### Data on films with (110) faces: surface energy and work function

The values in this table are calculated surface energy and work function for 7 films with (110) faces, obtained with PBEsol as implemented in Quantum ESPRESSO.

```
crystal,crystal structure,film,surface energy (J/m²),work function (eV)
Al(110),fcc,7.1 Å,1.1,4.032
Al7Co(110),P2/m,7.2 Å,1.0,4.086
TaNb3(110),Fm-3m,9.3 Å,2.4,4.678
Ta(110),bcc,4.6 Å,2.6,4.700
Al4Cu(110),I4/mmm,4.0 Å,1.3,4.512
ZnNi(110),P4/mmm,5.7 Å,1.9,4.631
Al2CoRu(110),P4/mmm,8.2 Å,2.5,4.860
```

The largest work function in the table belongs to Al2CoRu(110), at 4.860 eV, and the smallest to Al(110), at 4.032 eV. Across the table, the work function tends to be larger in crystals whose surface energy is higher. Compare Al(110) and Al7Co(110): the surface energy is 1.1 J/m² for Al(110) and 1.0 J/m² for Al7Co(110), while the work function is 4.032 eV and 4.086 eV. So the crystal with the higher surface energy here has the smaller work function. The 4 crystals that contain aluminium have a mean work function of 4.373 eV, the others one of 4.670 eV.